Here you will find 11 point defects in crystals that contain gold with their outward shift of the neighbours and maximum shift of a host atom, each value calculated using PBEsol as implemented in GPAW 26.7.0.

<table>
<tr><th>crystal</th><th>crystal structure</th><th>defect</th><th>mean outward shift of neighbours (Å)</th><th>max. shift of a host atom (Å)</th></tr>
<tr><td>Ca2AuAs</td><td>Immm</td><td>As vacancy, −3% biaxial strain in the (110) plane, cell of 31 atoms</td><td>-0.035</td><td>0.13</td></tr>
<tr><td>Ga2InAu2</td><td>P6_3/mmc</td><td>In vacancy, cell of 29 atoms</td><td>-0.012</td><td>0.07</td></tr>
<tr><td>CoAu3</td><td>Cu3Au type</td><td>Co vacancy, cell of 31 atoms</td><td>-0.010</td><td>0.01</td></tr>
<tr><td>Cu3AuSn2Bi2</td><td>P3m1</td><td>Sn-on-Au antisite, cell of 32 atoms</td><td>0.097</td><td>0.15</td></tr>
<tr><td>YAu</td><td>CsCl type</td><td>Au-on-Y antisite, cell of 32 atoms</td><td>0.155</td><td>0.21</td></tr>
<tr><td>Ga2Au</td><td>antifluorite</td><td>Au vacancy, cell of 23 atoms</td><td>-0.193</td><td>0.19</td></tr>
<tr><td>Li4GaAu2As</td><td>R3m</td><td>Ga vacancy, cell of 31 atoms</td><td>-0.142</td><td>0.46</td></tr>
<tr><td>YAuSn</td><td>half-Heusler</td><td>Au vacancy, cell of 23 atoms</td><td>-0.115</td><td>0.24</td></tr>
<tr><td>Al2Au</td><td>I4/mcm</td><td>Al vacancy, cell of 23 atoms</td><td>0.154</td><td>0.61</td></tr>
<tr><td>Li3Au</td><td>Fm-3m</td><td>Au-on-Li antisite (next to 4 Au and 4 Li), cell of 32 atoms</td><td>0.035</td><td>0.09</td></tr>
<tr><td>Ag3Au3Sn2</td><td>P-6m2</td><td>Sn vacancy (site 2 of 2), cell of 23 atoms</td><td>-0.081</td><td>0.13</td></tr>
</table>

The outward shift of the neighbours spans a range from -0.193 Å for the Au vacancy in Ga2Au up to 0.155 Å for the Au-on-Y antisite in YAu, which mark the smallest and largest values in the set. There is no clear trend linking the outward shift of the neighbours to the maximum shift of a host atom in this set. The Au-on-Y antisite in YAu and the Al vacancy in Al2Au have nearly the same outward shift of the neighbours (0.155 Å and 0.154 Å), but their maximum shifts of a host atom differ clearly: 0.21 Å against 0.61 Å.